# Net spin moments per atom of crystals that contain molybdenum

Listed below are the net spin moments per atom of 11 crystals that contain molybdenum. The values were calculated with FLEUR MaX-R8.1 at the PBE level. The mean atomic mass is not a calculated result but follows directly from the chemical formula.

| crystal | structure | mean atomic mass (u) | net moment per atom (μB) |
|---|---|---|---|
| Cr3MoO8 | Cmmm | 31.7 | 0.67 |
| Ba2NiMoO6 | Fm-3m | 52.5 | 0.20 |
| FeCoMo4B4 | P4/m | 54.2 | 0.20 |
| FeMoB | Fmmm | 54.2 | 0.00 |
| MnMoN | I-4m2 | 55.0 | 0.68 |
| MnMoN | P2/c | 55.0 | 0.68 |
| FeMo | P4/mmm | 75.9 | 0.94 |
| CoMo | CsCl type | 77.4 | 1.02 |
| FeMo3 | R-3m | 85.9 | 0.00 |
| CoIrMo6 | Pm-3 | 103.4 | 0.22 |
| Au7Mo | Im-3m | 184.3 | 0.47 |

Similar mean atomic masses are obtained for FeCoMo4B4 and MnMoN (I-4m2) (54.2 u against 55.0 u), whereas their net spin moments per atom are clearly distinct (0.20 μB against 0.68 μB). The mean atomic mass and the net spin moment per atom of the listed crystals do not appear to be correlated in any clear way.